### Calculated maximum zone-centre phonon frequency without LO shift, Young's modulus, elastic constant C33 and mean nearest-neighbour distance across crystals that contain iron

We run UPET with PET-OMat-S on 12 crystals that contain iron and report their calculated maximum zone-centre phonon frequency without LO shift, Young's modulus, elastic constant C33 and mean nearest-neighbour distance in the table.

| crystal | max. phonon at Γ, no LO shift (cm⁻¹) | Young's modulus (GPa) | C33 (GPa) | mean nearest-neighbour distance (Å) |
|---|---|---|---|---|
| MnIn2FeCu4 (R-3m) | 193 | 68.4 | 193.1 | 2.64 |
| Mn3Fe5Pt2 (R-3m) | 267 | 88.2 | 202.3 | 2.41 |
| Fe2CoNi (R-3m) | 289 | 131.0 | 331.6 | 2.51 |
| ThFe2H2 (P6/mmm) | 1076 | 139.5 | 212.7 | 1.99 |
| Hf2FeAgO6 (R3) | 683 | 149.1 | 204.6 | 2.07 |
| ZnFeCuMo (P4mm) | 253 | 155.5 | 189.2 | 2.59 |
| Mn2Fe (P-3m1) | 222 | 174.7 | 311.5 | 2.50 |
| Mn3Fe3Ni4 (P4/mmm) | 274 | 200.4 | 206.3 | 2.49 |
| FeCo2Ni (I-4m2) | 271 | 207.6 | 234.1 | 2.50 |
| MgFe2B2 (I4/mmm) | 586 | 225.5 | 349.8 | 2.10 |
| MnFeNi9Pt (P4mm) | 278 | 230.2 | 258.0 | 2.50 |
| ScAl2FeO6 (P-3m1) | 732 | 261.1 | 306.8 | 1.92 |

The maximum zone-centre phonon frequency without LO shift reaches its maximum for ThFe2H2 (1076 cm⁻¹) and its minimum for MnIn2FeCu4 (193 cm⁻¹). A higher maximum zone-centre phonon frequency without LO shift tends to go with a smaller mean nearest-neighbour distance in this set. An exception is Fe2CoNi, whose maximum zone-centre phonon frequency without LO shift of 289 cm⁻¹ is higher than that of Mn3Fe5Pt2 (267 cm⁻¹), while its mean nearest-neighbour distance, 2.51 Å, is larger than that of Mn3Fe5Pt2, 2.41 Å. Splitting the table, we find a mean maximum zone-centre phonon frequency without LO shift of 247 cm⁻¹ for the 5 crystals that contain manganese and of 556 cm⁻¹ for all others.